## Density of states near the Fermi level, mean nearest-neighbour distance and Fermi velocity across crystals of space group I4/mmm

Here we turn to 11 crystals of space group I4/mmm. Their density of states near the Fermi level, mean nearest-neighbour distance and Fermi velocity, as calculated with HISS in the unnamed plane-wave code, are listed in the table that follows. The mean atomic mass listed in the table follows from the formula of each crystal and does not depend on the calculations.

| crystal | DOS within 0.2 eV of the Fermi level (states/eV per atom) | mean atomic mass (u) | mean nearest-neighbour distance (Å) | mean Fermi velocity (×10⁵ m/s) |
|---|---|---|---|---|
| Rh | 0.71 | 102.9 | 2.616 | 10.29 |
| V2W | 0.94 | 95.2 | 2.603 | 5.17 |
| Zr3In | 0.62 | 97.1 | 3.081 | 4.22 |
| VW2 | 0.41 | 139.5 | 2.657 | 7.22 |
| AgPt3 | 0.84 | 173.3 | 2.772 | 4.07 |
| CuAg2 | 0.22 | 93.1 | 2.750 | 13.29 |
| CuPt2 | 0.59 | 151.2 | 2.662 | 6.41 |
| NbGe2 | 0.23 | 79.4 | 2.750 | 9.07 |
| Pt | 0.81 | 195.1 | 2.702 | 8.73 |
| Cu3Ag | 0.22 | 74.6 | 2.669 | 14.66 |
| AgPt2 | 0.57 | 166.0 | 2.745 | 6.41 |

The Fermi velocity is highest for Cu3Ag, where it reaches 14.66 ×10⁵ m/s, and lowest for AgPt3, where it comes to 4.07 ×10⁵ m/s. The table suggests that the density of states near the Fermi level generally runs against the Fermi velocity: crystals whose Fermi velocity is higher mostly have a density of states near the Fermi level that is lower. The tendency does not hold for Rh and VW2. With a higher Fermi velocity (10.29 ×10⁵ m/s against 7.22 ×10⁵ m/s), Rh still has a higher density of states near the Fermi level (0.71 states/eV per atom against 0.41 states/eV per atom).